Calculations with HSE03 in the unnamed code provide the maximum atomic spin moment and maximum gap near the Fermi level of the 10 point defects in crystals that contain oxygen compiled below. Geometries were taken from a prior relaxation with PBEsol.

<table>
<tr><th>crystal</th><th>crystal structure</th><th>defect</th><th>max. spin moment of an atom (μB)</th><th>max. gap near the Fermi level (eV)</th></tr>
<tr><td>Cu2PdO4</td><td>I4_1/a</td><td>Pd vacancy, cell of 27 atoms</td><td>0.53</td><td>0.25</td></tr>
<tr><td>WMoO6</td><td>P4/nmm</td><td>N-doped, cell of 32 atoms</td><td>0.37</td><td>0.92</td></tr>
<tr><td>ZnO</td><td>wurtzite</td><td>6.25% N</td><td>0.46</td><td>1.24</td></tr>
<tr><td>SrTiO3</td><td>Amm2</td><td>Bi-doped, cell of 30 atoms</td><td>0.15</td><td>1.31</td></tr>
<tr><td>MgAlInO4</td><td>R3m</td><td>Hg-doped, cell of 28 atoms</td><td>0.24</td><td>1.49</td></tr>
<tr><td>K2TaSbO6</td><td>Fm-3m</td><td>N-doped, cell of 40 atoms</td><td>0.63</td><td>2.63</td></tr>
<tr><td>AlGa2InO6</td><td>Cm</td><td>Cd-doped, cell of 30 atoms</td><td>0.26</td><td>3.00</td></tr>
<tr><td>BaSrTi2O6</td><td>Cm</td><td>K-doped, cell of 40 atoms</td><td>0.06</td><td>3.12</td></tr>
<tr><td>Sc2GaInO6</td><td>R3</td><td>Sc vacancy (site 1 of 2), cell of 39 atoms</td><td>0.62</td><td>3.76</td></tr>
<tr><td>ScAl3O6</td><td>Cm</td><td>Al vacancy (site 2 of 3), cell of 29 atoms</td><td>0.76</td><td>4.18</td></tr>
</table>

The smallest maximum atomic spin moment in the table is that of K-doped BaSrTi2O6 (0.06 μB), and the largest maximum atomic spin moment is that of the Al vacancy in ScAl3O6 (0.76 μB). No clear relation between maximum gap near the Fermi level and maximum atomic spin moment is apparent in this table.